## A table of effective hole mass and effective electron mass for crystals that contain germanium

For 13 crystals that contain germanium we calculated the effective hole mass and effective electron mass with RPBE, using SIESTA 5.4.2, and the results are collected in the table below. The geometries used here come from earlier relaxations with PBEsol. The mean atomic mass needs no calculation, as it follows from the formula alone.

```
crystal,hole mass (mₑ),mean atomic mass (u),electron mass (mₑ)
Ge3CO8 (C2),3.1,29.82,0.538
Hf3Si2GeN8 (Pm),1.6,55.45,0.405
SiGeO4 (I4_1md),1.3,27.45,0.379
GeO2 (rutile),1.3,34.88,0.242
Si9Ge5 (R3m),0.2,43.99,0.284
Zr3Si2GeN8 (Pm),1.4,36.75,0.460
HfTiGe2O6 (I4mm),0.6,46.76,0.445
Si3GeO8 (P3),1.9,23.74,1.512
Si3GeO8 (C2),2.5,23.74,0.863
Si4GeSnO12 (C2),3.6,27.54,0.816
SiGe3O8 (Immm),1.3,31.16,0.310
Si2GeSnO8 (C2),3.2,31.29,0.663
Si3GeO8 (Immm),1.3,23.74,0.456
```

At one end of the range sits Si4GeSnO12, whose effective hole mass is 3.6 mₑ, and at the other end sits Si9Ge5, with 0.2 mₑ. As a rule, though not in every case, the crystals with a larger effective hole mass are also those with a larger effective electron mass. Si2GeSnO8 and Si3GeO8 (P3) run against this tendency. Although the effective hole mass of Si2GeSnO8 is larger, 3.2 mₑ as against 1.9 mₑ, its effective electron mass (0.663 mₑ) is smaller than that of Si3GeO8 (P3) (1.512 mₑ). Averaged over the 10 crystals that contain oxygen, the effective hole mass is 2.0 mₑ, whereas the remaining crystals average 1.1 mₑ.

These calculations do not establish that all the crystals can be made, and some of them exist only on paper.